## Band gaps of crystals that contain gallium

Listed here are 10 crystals that contain gallium together with their band gaps, which were obtained from PW91 calculations in FLEUR MaX-R8.1. All crystal structures were relaxed beforehand with PBEsol. No calculation is involved in the mean atomic mass, which follows from the composition given by the formula. Band gaps calculated with PW91 are usually smaller than measured ones.

```
crystal       structure  mean atomic mass (u)  band gap (eV)
GaPO4               I-4                 27.45           4.89
Sc2GaN3           P-3m1                 33.61           0.81
ScGaIn2N4            Cm                 50.04           1.03
GaP           NiAs type                 50.35           0.00
GaP            wurtzite                 50.35           1.37
AlGa3As2P2           Cm                 55.99           1.25
GaFe3          P6_3/mmc                 59.31           0.00
GaInAsN            Pmm2                 68.37           0.00
NbGaNi2          P4/mmm                 70.00           0.00
Hf4ZnAlGa5Ag        P-1                105.23           0.00
```

There is a general tendency for the band gap to be smaller where the mean atomic mass is higher. This does not hold for GaP (wurtzite) compared with Sc2GaN3. With a higher mean atomic mass, 50.35 u versus 33.61 u, GaP (wurtzite) nonetheless has a larger band gap, 1.37 eV versus 0.81 eV. On average, crystals that contain phosphorus (4 of them) show a band gap of 1.88 eV, and the others one of 0.31 eV.